### Calculated values of lattice parameter a, minimum direct gap and density for crystals of space group P3

The table reports lattice parameter a, minimum direct gap and density for 6 crystals of space group P3. These values were not measured but calculated, with PBE+D3(BJ) in VASP. No calculation is required for the mean atomic mass, which is determined by the formula.

```
crystal    a (Å)  minimum direct gap (eV)  mean atomic mass (u)  density (g/cm³)
BiSbI3Cl3  7.202                      2.2                102.22            4.716
InSbI3Cl3  7.071                      2.0                 90.45            4.370
SbAsI3Cl3  7.097                      2.5                 85.47            4.106
GaSbI3Cl3  6.962                      1.8                 84.82            4.270
Al4TeSe2S  6.516                      1.2                 53.19            3.505
MgI2O6     5.587                      3.5                 41.57            4.883
```

In most cases, the lattice parameter a is larger where the mean atomic mass is higher. The tendency does not hold for InSbI3Cl3 and SbAsI3Cl3. With a mean atomic mass of 90.45 u, InSbI3Cl3 exceeds SbAsI3Cl3 (85.47 u), but its lattice parameter a, 7.071 Å, is smaller than that of SbAsI3Cl3, 7.097 Å. The largest lattice parameter a in the table is found for BiSbI3Cl3 (7.202 Å), and the smallest lattice parameter a for MgI2O6 (5.587 Å).

Calculations of this kind do not show whether all of these crystals can be made, and some of them exist only on paper.